**Table of mean nearest-neighbour distance, density, band gap and formation energy for crystals that contain lutetium**

Here is a table of 11 crystals that contain lutetium with their mean nearest-neighbour distance, density, band gap and formation energy, all calculated with PBE in VASP.

<table>
<tr><th>crystal</th><th>mean nearest-neighbour distance (Å)</th><th>density (g/cm³)</th><th>band gap (eV)</th><th>formation energy (eV/atom)</th></tr>
<tr><td>CsRbLu2Se4 (P1)</td><td>3.008</td><td>5.9</td><td>2.0</td><td>-1.694</td></tr>
<tr><td>LuYBiAs (R3m)</td><td>2.949</td><td>8.4</td><td>0.0</td><td>-1.144</td></tr>
<tr><td>LaLuS3 (P3m1)</td><td>2.753</td><td>5.6</td><td>2.1</td><td>-2.012</td></tr>
<tr><td>LuVMo2 (P2/m)</td><td>2.659</td><td>9.9</td><td>0.0</td><td>0.279</td></tr>
<tr><td>LuYO3 (P-3m1)</td><td>2.249</td><td>7.8</td><td>4.2</td><td>-3.577</td></tr>
<tr><td>LaLu2SbO6 (R32)</td><td>2.203</td><td>8.0</td><td>1.1</td><td>-2.892</td></tr>
<tr><td>LuInO3 (I4/mcm)</td><td>2.144</td><td>8.4</td><td>1.5</td><td>-2.181</td></tr>
<tr><td>La2LuAlO6 (P-6m2)</td><td>2.110</td><td>6.3</td><td>3.3</td><td>-3.290</td></tr>
<tr><td>LaLuMgO4 (I4mm)</td><td>2.065</td><td>7.4</td><td>3.0</td><td>-3.074</td></tr>
<tr><td>LuScTa2O8 (Cm)</td><td>1.963</td><td>6.7</td><td>3.6</td><td>-3.191</td></tr>
<tr><td>CsLuS2O8 (C2/m)</td><td>1.690</td><td>3.7</td><td>5.6</td><td>-2.143</td></tr>
</table>

- Of all the entries, LuVMo2 comes out with the highest formation energy (0.279 eV/atom) and LuYO3 with the lowest (-3.577 eV/atom).
- If you compare band gaps and formation energies, the crystals with the larger band gaps mostly have the lower formation energies.
- LaLuS3 and LaLu2SbO6 are a case where the trend breaks. Although LaLuS3 has the larger band gap, at 2.1 eV versus 1.1 eV, its formation energy is higher, at -2.012 eV/atom versus -2.892 eV/atom.
- Likewise, CsLuS2O8 has a larger band gap than La2LuAlO6 (5.6 eV and 3.3 eV), while the formation energy of CsLuS2O8, -2.143 eV/atom, is higher than the -3.290 eV/atom found for La2LuAlO6.
- Splitting the table helps here: the 7 crystals that contain oxygen average -2.907 eV/atom in formation energy, the others -1.143 eV/atom.

With PBE, calculated band gaps tend to come out smaller than the measured ones. Keep in mind that volumes from PBE tend to be slightly larger than measured, which makes the densities slightly too low.